Listed below are 9 crystals of space group P3m1 together with their minimum direct gap and effective hole mass. These quantities were computed at the r2SCAN+rVV10 level, and VASP 6.6.1 was used for all calculations. The structures used here were obtained from a preceding relaxation with r2SCAN.

\begin{tabular}{lrr}
\hline
crystal & minimum direct gap (eV) & hole mass (mₑ) \\
\hline
Zr2HfPb3O9 & 3.5 & 0.87 \\
Al5BN6 & 4.7 & 0.81 \\
Zr2HfPb3S9 & 1.2 & 0.77 \\
ZrHfTiO6 & 2.4 & 0.71 \\
Zr2HfPb3Se9 & 0.6 & 0.64 \\
MgZn7Se2S6 & 2.1 & 0.45 \\
Al5GaAs3P3 & 2.0 & 0.32 \\
Ga2In4As3P3 & 0.4 & 0.10 \\
AlGa5Sb6 & 0.5 & 0.07 \\
\hline
\end{tabular}

- The largest effective hole mass in the table is found for Zr2HfPb3O9 (0.87 mₑ), and the smallest for AlGa5Sb6 (0.07 mₑ).
- A tendency for the minimum direct gap to be larger in crystals whose effective hole mass is larger can be seen in the table.
- Contrary to this tendency, Zr2HfPb3S9 has a larger effective hole mass than MgZn7Se2S6 (0.77 mₑ against 0.45 mₑ), while its minimum direct gap is smaller (1.2 eV against 2.1 eV).
- The mean effective hole mass amounts to 0.16 mₑ for the 3 crystals that contain gallium and to 0.71 mₑ for the others.